Films that contain tellurium and their calculated ionisation energy and minimum direct gap

Listed below are the calculated ionisation energy and minimum direct gap of 12 films that contain tellurium. All values come from HSE06@PBE calculations carried out in GPAW. All calculations use crystal structures that had previously been relaxed with PBE.

```
crystal           crystal structure    film  ionisation energy (eV)  minimum direct gap (eV)
ZnBe3TeSe2S(010)                 Cm  15.2 Å                   6.196                    2.516
Zn2TeSe(11-20)                 P3m1   6.3 Å                   6.195                    2.842
Cd2TeSe(11-20)                  R3m   4.5 Å                   6.082                    2.606
Zn2TeS(11-20)                   R3m   8.2 Å                   6.047                    2.619
ZnCd3Te2Se2(010)                 Cm   6.6 Å                   5.943                    2.185
GaTlTeSe(100)                P4/mbm   8.5 Å                   5.820                    1.575
Cd3Te2Se(010)                  Imm2  13.8 Å                   5.780                    1.696
CdTe(10-10)                wurtzite   8.1 Å                   5.771                    2.002
GeTe(11-20)                     R3m   8.4 Å                   4.968                    1.262
Ge2Sn2Te3Se(010)                 Cm   4.3 Å                   4.907                    1.284
Y2Te2O(11-20)                 P-6m2   4.0 Å                   4.664                    1.800
SnTe(110)                 rock salt  13.6 Å                   4.630                    0.781
```

As a general tendency, the ionisation energy is higher where the minimum direct gap is larger. An exception is found in Zn2TeS(11-20) and ZnBe3TeSe2S(010): although the minimum direct gap of Zn2TeS(11-20) is larger (2.619 eV against 2.516 eV), its ionisation energy is lower than that of ZnBe3TeSe2S(010) (6.047 eV against 6.196 eV).

Averaged over the 4 crystals that contain zinc, the minimum direct gap is 2.541 eV. For the remaining crystals the mean is 1.626 eV. The largest minimum direct gap in the table belongs to Zn2TeSe(11-20), at 2.842 eV, and the smallest to SnTe(110), at 0.781 eV.